Table of band gap and energy above the bulk for sheets that contain oxygen

Calculations with rev-vdW-DF2 in Quantum ESPRESSO supplied the band gap and energy above the bulk shown below for 9 sheets that contain oxygen.

| crystal | form | band gap (eV) | energy above the bulk (J/m²) |
|---|---|---|---|
| WBr2O2 | 2 layers | 0.63 | 0.116 |
| Tl2O | 3 layers | 0.84 | 0.305 |
| PdWO4 | 2 layers | 0.00 | 0.371 |
| B2O3 | single layer | 5.39 | 0.264 |
| AlBCO | 5 layers | 0.00 | 0.501 |
| LiSbO2 | 3 layers | 0.98 | 0.236 |
| ZrSO | 3 layers | 0.00 | 0.707 |
| WMoO6 | 3 layers | 0.00 | 0.318 |
| MoO3 | 3 layers | 1.71 | 0.307 |

In this table the highest energy above the bulk belongs to ZrSO (0.707 J/m²) and the lowest to WBr2O2 (0.116 J/m²). On the whole, the energy above the bulk is lower where the band gap is larger. The tendency does not hold for MoO3 and WBr2O2. With a band gap of 1.71 eV, MoO3 exceeds WBr2O2 (0.63 eV), while its energy above the bulk of 0.307 J/m² is higher than the 0.116 J/m² of WBr2O2.